### Sheets that contain molybdenum: calculated electron affinity and minimum direct gap

Listed below are 6 sheets that contain molybdenum together with their electron affinity and minimum direct gap, as calculated with PBE in GPAW. Before these calculations, all structures were relaxed with rev-vdW-DF2.

| crystal | form | electron affinity (eV) | minimum direct gap (eV) |
|---|---|---|---|
| WMoO6 | 2 layers | 7.01 | 2.07 |
| MoS2 | 4 layers | 4.34 | 1.67 |
| MoTe2 | 4 layers | 3.93 | 1.01 |
| WMoTe4 | 2 layers | 3.74 | 1.02 |
| MoSe2 | 3 layers | 4.04 | 1.43 |
| MoO3 | 2 layers | 6.79 | 2.52 |

As a rule, crystals with a larger minimum direct gap also tend to have a larger electron affinity, though the tendency is not strict. One exception is WMoTe4: its minimum direct gap of 1.02 eV is larger than that of MoTe2 (1.01 eV), but its electron affinity, 3.74 eV, is smaller than the 3.93 eV of MoTe2. The electron affinity is largest for WMoO6 (7.01 eV) and smallest for WMoTe4 (3.74 eV).